The table below lists the minimum direct gaps of 7 crystals that contain aluminium, calculated with G0W0@PBE in VASP. The crystal structures were relaxed beforehand with PBE. The mean atomic mass listed in the table is not a calculated result. It follows directly from the chemical formula.

| crystal | structure | minimum direct gap (eV) | mean atomic mass (u) |
|---|---|---|---|
| Al3GaO6 | R3 | 7.04 | 24.67 |
| Al3GaB2N6 | P3m1 | 4.92 | 21.36 |
| AlN | P6_3/mmc | 4.75 | 20.49 |
| Sr2AlSbO6 | Fm-3m | 3.85 | 42.00 |
| ScAl2InN4 | P2/m | 3.00 | 33.72 |
| Al4As3P | R3m | 2.81 | 45.46 |
| YAlN2 | P-6m2 | 1.02 | 35.98 |

The minimum direct gap ranges from 1.02 eV for YAlN2 to 7.04 eV for Al3GaO6. There is a general tendency for the minimum direct gap to be smaller in crystals whose mean atomic mass is higher. Al3GaO6 and AlN run against this tendency. Al3GaO6 has the higher mean atomic mass of the two (24.67 u against 20.49 u), yet its minimum direct gap is larger (7.04 eV against 4.75 eV).